**The mean nearest-neighbour distance, density and band gap of crystals that contain fluorine**

None of the numbers in this table were measured. They are the mean nearest-neighbour distance, density and band gap of 13 crystals that contain fluorine, computed with rSCAN in VASP. Unlike the other columns, the mean atomic mass requires no calculation of the crystal. The formula alone fixes it.

<table>
<tr><th>crystal</th><th>mean nearest-neighbour distance (Å)</th><th>mean atomic mass (u)</th><th>density (g/cm³)</th><th>band gap (eV)</th></tr>
<tr><td>LaBiTe2F2 (P3m1)</td><td>2.73</td><td>107</td><td>6.459</td><td>1.245</td></tr>
<tr><td>LaTeF (P6_3mc)</td><td>2.75</td><td>95</td><td>5.630</td><td>1.817</td></tr>
<tr><td>HgF2 (fluorite)</td><td>2.40</td><td>80</td><td>9.253</td><td>1.470</td></tr>
<tr><td>CdF2 (fluorite)</td><td>2.34</td><td>50</td><td>6.369</td><td>3.714</td></tr>
<tr><td>Mg2ScSe3F (P-6m2)</td><td>2.56</td><td>50</td><td>4.522</td><td>1.827</td></tr>
<tr><td>ZnCd2F6 (P-3m1)</td><td>2.21</td><td>45</td><td>6.132</td><td>3.526</td></tr>
<tr><td>SbO2F (P4/mmm)</td><td>1.93</td><td>43</td><td>4.932</td><td>0.000</td></tr>
<tr><td>Rb2NaInF6 (Fm-3m)</td><td>2.29</td><td>42</td><td>4.376</td><td>6.438</td></tr>
<tr><td>KF (rock salt)</td><td>2.65</td><td>29</td><td>2.593</td><td>6.912</td></tr>
<tr><td>TiNF (half-Heusler)</td><td>2.12</td><td>27</td><td>4.593</td><td>1.885</td></tr>
<tr><td>CaF2 (fluorite)</td><td>2.35</td><td>26</td><td>3.229</td><td>7.970</td></tr>
<tr><td>VO2F (P4/mmm)</td><td>1.83</td><td>25</td><td>3.402</td><td>0.000</td></tr>
<tr><td>MgF2 (rutile)</td><td>1.97</td><td>21</td><td>3.237</td><td>8.093</td></tr>
</table>

Of all the crystals in the table, LaTeF has the largest mean nearest-neighbour distance, at 2.75 Å, and VO2F has the smallest, at 1.83 Å. The mean nearest-neighbour distance and the mean atomic mass are broadly linked, in that crystals with a larger mean nearest-neighbour distance mostly show a higher mean atomic mass. The tendency does not hold everywhere. Compared with CdF2, KF has a larger mean nearest-neighbour distance (2.65 Å against 2.34 Å) but a lower mean atomic mass (29 u against 50 u).